The maximum atomic spin moment and maximum gap near the Fermi level given here for 10 point defects in crystals that contain germanium are calculated values, obtained with HSEsol in VASP 6.6.1. The geometries were taken from an earlier relaxation with r2SCAN.

| crystal | crystal structure | defect | max. spin moment of an atom (μB) | max. gap near the Fermi level (eV) |
|---|---|---|---|---|
| SiGe | zinc blende | Mn-doped, cell of 32 atoms | 3.99 | 0.222 |
| GeSn3O8 | Cmmm | V-doped, cell of 24 atoms | 1.00 | 3.037 |
| Zr3GeO8 | I-42m | Ta-doped, cell of 24 atoms | 0.69 | 4.016 |
| SiGeO4 | P-42_1m | Si vacancy, cell of 23 atoms | 0.66 | 2.901 |
| Si3Ge2SnN8 | C2 | Ga-doped, cell of 28 atoms | 0.50 | 2.187 |
| GeC | P3m1 | 20% Sb | 0.41 | 1.204 |
| Ge3N4 | I-43d | C-doped, cell of 28 atoms | 0.41 | 2.320 |
| Zr3Ge3N8 | C2 | Al-doped, cell of 28 atoms | 0.20 | 2.207 |
| HfGe5N8 | I-4 | Al-doped, cell of 28 atoms | 0.07 | 2.907 |
| Ca3GeO | Pm-3m | Cl-doped, cell of 40 atoms | 0.01 | 0.231 |

In the present data, the maximum gap near the Fermi level and the maximum atomic spin moment are not related in any evident way. Values of maximum gap near the Fermi level extend from 0.222 eV, calculated for Mn-doped SiGe, up to 4.016 eV, calculated for Ta-doped Zr3GeO8.